We start from a table of 11 antimony-doped crystals. The columns give the change in volume per atom, distance to the site's neighbours and substitution energy, which were obtained from PET-MAD-S 1.6 calculations run in UPET 0.3.1.

| crystal | crystal structure | defect | change in volume (%) | mean distance to neighbours (Å) | substitution energy (eV) |
|---|---|---|---|---|---|
| SiSnC2 | P3m1 | Sb-doped, cell of 32 atoms | -0.431 | 2.0926 | 0.3 |
| Si6Ge | R3m | Sb-doped, cell of 42 atoms | 1.106 | 2.5617 | 0.8 |
| Si6GeSn | P-42m | Sb-doped, cell of 32 atoms | 1.415 | 2.5998 | 0.6 |
| Si2GeSn | P-6m2 | Sb-doped, cell of 32 atoms | 0.149 | 2.6237 | 0.3 |
| AlAgTe2 | R-3m | Sb-doped, cell of 28 atoms | -0.526 | 2.8413 | 1.0 |
| RhO2 | P4_2/mnm | Sb-doped, cell of 24 atoms | 1.735 | 1.9728 | -2.0 |
| Au2Pb | cubic Laves | Sb-doped, cell of 24 atoms | -0.453 | 3.3691 | 0.5 |
| Ti2P | P-62m | Sb-doped, cell of 27 atoms | 2.967 | 2.7474 | 2.0 |
| Si3Ge4Sn | Amm2 | Sb-doped, −2% biaxial strain in the (001) plane, cell of 32 atoms | 0.082 | 2.6037 | 0.3 |
| Si4GeC5 | P3m1 | Sb-doped, cell of 40 atoms | 1.652 | 2.0559 | 2.4 |
| Si3Ge7 | Imm2 | Sb-doped, cell of 30 atoms | 2.452 | 2.6214 | 0.7 |

Comparing change in volume per atom with substitution energy, we find no clear relation between the two in this table. Reading down the substitution energy column, Sb-doped Si4GeC5 has the highest value at 2.4 eV, and Sb-doped RhO2 has the lowest at -2.0 eV. We treat the defects as neutral and take the energies for atoms exchanged with the pure elements.